Using PET-OMat-S in UPET, we obtained the substitution energy and distance to the site's neighbours of 9 phosphorus-doped crystals. The table shows them.

```
crystal	crystal structure	defect	substitution energy (eV)	mean distance to neighbours (Å)
Si5Ge5Sn2	Pm	P-doped, cell of 24 atoms	-0.25	2.54
TaC	P6_3mc	P-doped, cell of 32 atoms	0.32	2.43
ZrHfC2	R-3m	P-doped, cell of 28 atoms	0.16	2.49
MoS2	–	P-doped, sheet, cell of 36 atoms	1.27	2.46
MoSiC2	P6_3mc	P-doped, cell of 32 atoms	-0.86	2.35
GeBi2Te2S2	–	P-doped, sheet, cell of 28 atoms	1.10	2.97
BiSbTe2Se	–	P-doped, sheet, cell of 20 atoms	1.15	3.00
Bi2Te3	–	P-doped, sheet, cell of 35 atoms	1.19	3.02
AlAs	zinc blende	P-doped, cell of 32 atoms	-0.26	2.41
```

In most cases, a larger distance to the site's neighbours goes with a higher substitution energy. An exception is P-doped GeBi2Te2S2. Its distance to the site's neighbours of 2.97 Å is larger than the 2.46 Å of P-doped MoS2. Its substitution energy of 1.10 eV is lower than the 1.27 eV of P-doped MoS2. The distance to the site's neighbours is largest for P-doped Bi2Te3, at 3.02 Å, and smallest for P-doped MoSiC2, at 2.35 Å. The mean distance to the site's neighbours is 3.00 Å among the 3 crystals that contain tellurium and 2.45 Å among the remaining ones. Neutral defects are assumed throughout. Energies refer to the pure elements as the source and sink of atoms.